For 8 crystals of space group Imm2 that contain selenium, band gaps were calculated with r2SCAN in VASP and are tabulated below. All crystal structures had been relaxed with PBE prior to these calculations. Mean atomic masses are taken from the formulas rather than computed.

```
crystal	band gap (eV)	mean atomic mass (u)
Hg3Te2Se	0.0	155.99
BiSbTe2Se	0.0	132.98
InSbTe2Se	0.0	114.15
BaZrAu2Se4	0.0	117.30
In2Se3	0.6	93.31
PtSnSe2S2	0.7	89.31
Cd3Te2Se	0.9	111.90
Zn3Te2Se	1.5	88.39
```

A larger band gap tends to go with a lower mean atomic mass. Counter to this, the mean atomic mass of Cd3Te2Se (111.90 u) is higher than that of In2Se3 (93.31 u), although Cd3Te2Se has the larger band gap (0.9 eV against 0.6 eV). Replacing one element by its heavier group neighbours lowers the band gap each time: Zn3Te2Se 1.5 eV, Cd3Te2Se 0.9 eV, Hg3Te2Se 0.0 eV.